### Calculated electron affinity and ionisation energy for sheets that contain gallium

This covers 8 sheets that contain gallium. The electron affinity and ionisation energy in the table were all obtained from r2SCAN calculations in GPAW. Structural relaxation was done separately, with PBE+D3(BJ), before any of these values were calculated.

```
crystal                      form  electron affinity (eV)  ionisation energy (eV)
AlGaCl6              single layer                    3.86                     8.3
GaS                      4 layers                    3.94                     6.0
GaInSe2                  2 layers                    4.48                     6.0
GaSe         parallel, Se over Ga                    3.75                     5.7
GaCuBr4                  2 layers                    4.85                     5.3
GaInTeSe                 2 layers                    3.73                     5.3
Ga2TeSe                  2 layers                    3.77                     5.2
GaTe      turned 180°, Te over Ga                    4.02                     5.1
```

The ionisation energy and the electron affinity don't appear to be related in any obvious way here. The largest electron affinity here belongs to GaCuBr4, at 4.85 eV. The smallest electron affinity belongs to GaInTeSe, at 3.73 eV.